Calculated volume per atom and density of crystals with the rock-salt structure

Calculated volume per atom and density are given for 9 crystals with the rock-salt structure. The calculations used RPBE+D3(BJ) and were run in GPAW.

```
crystal  volume per atom (Å³)  density (g/cm³)
HgS                      18.1             10.7
ZrC                      11.4              7.5
TiC                       8.9              5.6
CaO                      12.1              3.9
MgO                       8.5              3.9
TaN                       9.7             16.7
HfN                      10.6             15.0
CdO                      12.0              8.9
ZrN                      10.6              8.2
```

No clear relation between the volume per atom and the density is apparent in this table. Density is computed as mean atomic mass divided by volume per atom, with mass in u and volume in Å³. Multiplying by 1.6605 gives the value in g/cm³.